## Crystals that contain oxygen: maximum atomic spin moments

Calculations with PBE in CP2K 2026.2 gave the maximum atomic spin moments of 8 crystals that contain oxygen. The table shows the results. A separate relaxation with PBEsol gave the crystal structures used here. Unlike the other columns, the mean atomic mass is not computed. It is fixed by the formula.

| crystal | max. spin moment of an atom (μB) | mean atomic mass (u) |
|---|---|---|
| LiMnPO4 (Pnma) | 5.059 | 22.4 |
| Sr3ZnFe2O6 (P4/mmm) | 3.111 | 44.7 |
| CaFeO2 (P4/mmm) | 2.768 | 32.0 |
| NaMn4O8 (R-3m) | 2.694 | 28.5 |
| HfVO4 (Pmc2_1) | 1.144 | 48.9 |
| La2ZrNiO6 (P4/mmm) | 0.945 | 52.4 |
| BaCaVO4 (I4mm) | 0.899 | 41.8 |
| BaSrNiO3 (Imm2) | 0.130 | 55.3 |

The maximum atomic spin moment is largest for LiMnPO4, at 5.059 μB. It is smallest for BaSrNiO3, at 0.130 μB. The mean atomic mass tends to fall as the maximum atomic spin moment rises. When the maximum atomic spin moment is larger, the mean atomic mass is mostly lower. Sr3ZnFe2O6 and NaMn4O8 go against this trend. Sr3ZnFe2O6 has the larger maximum atomic spin moment of the two, 3.111 μB against 2.694 μB. Yet its mean atomic mass is higher: 44.7 u against 28.5 u. This is not the only exception. For HfVO4 and BaCaVO4, the maximum atomic spin moment is 1.144 μB and 0.899 μB, so HfVO4 has the larger maximum atomic spin moment. The mean atomic mass is 48.9 u for HfVO4 and 41.8 u for BaCaVO4, so the mean atomic mass of HfVO4 is higher.